### Single layers: ionisation energy, band gap and electron affinity

For 8 single layers, the ionisation energy, band gap and electron affinity were calculated with HSE06@PBE. The calculations were run in GPAW, and the results are collected in the table below. The crystal structures had been relaxed with r2SCAN+rVV10 before these calculations.

```
crystal	ionisation energy (eV)	band gap (eV)	electron affinity (eV)
Ge2Sb2Se5	5.4	0.9	4.50
GeSnBi4Te8	5.1	1.0	4.07
GeBiSbTe4	5.2	1.2	3.96
PbPTe3	5.4	1.6	3.80
W2Te3S	4.8	1.5	3.34
WTe2	4.8	1.5	3.29
SnSe	4.7	1.5	3.14
CdH2O2	5.7	3.9	1.82
```

The ionisation energy ranges from 4.7 eV for SnSe to 5.7 eV for CdH2O2. The ionisation energy does not follow the electron affinity in any evident way.